**Outward shift of the neighbours, maximum shift of a host atom and density of states near the Fermi level for a set of copper vacancies**

For 12 copper vacancies, the outward shift of the neighbours, maximum shift of a host atom and density of states near the Fermi level were calculated with PBEsol using VASP and are given below.

```
crystal,crystal structure,defect,mean outward shift of neighbours (Å),max. shift of a host atom (Å),DOS within 0.4 eV of the Fermi level (states/eV per atom)
CuO,P4_2/mmc,"Cu vacancy, +1.5% biaxial strain in the (001) plane, cell of 31 atoms",0.21,0.22,0.526
CoCuAg2,Cm,"Cu vacancy (next to 5 Ag, 2 Co and 5 Cu), cell of 23 atoms",-0.04,0.17,0.953
Al4NiCu3,Pmmm,"Cu vacancy (14-fold site), cell of 31 atoms",-0.04,0.13,0.224
Ti2AlCu,Pmmm,"Cu vacancy, cell of 31 atoms",0.02,0.12,0.994
ZnCu6Ge,P-6m2,"Cu vacancy (site 2 of 2), cell of 23 atoms",-0.03,0.10,0.320
Cu6PtRh,P-6m2,"Cu vacancy (site 2 of 2), cell of 23 atoms",-0.02,0.09,0.634
NbAlCuRu,Pmmm,"Cu vacancy, cell of 31 atoms",-0.06,0.08,0.567
Cu3Au,Cu3Au type,"Cu vacancy, cell of 31 atoms",-0.02,0.06,0.288
TiNbAl5Cu,P4/mmm,"Cu vacancy, cell of 31 atoms",0.00,0.05,0.707
CuIr,WC type,"Cu vacancy, cell of 35 atoms",-0.03,0.04,1.111
Cu,P6_3/mmc,"Cu vacancy (site 1 of 2), cell of 35 atoms",-0.03,0.03,0.291
Al4CuRu,P4/mmm,"Cu vacancy, +0.75% biaxial strain in the (001) plane, cell of 23 atoms",0.01,0.01,0.482
```

Values of outward shift of the neighbours extend from −0.06 Å, calculated for the Cu vacancy in NbAlCuRu, up to 0.21 Å, calculated for the Cu vacancy in CuO. In the present data, the outward shift of the neighbours and the density of states near the Fermi level are not related in any evident way.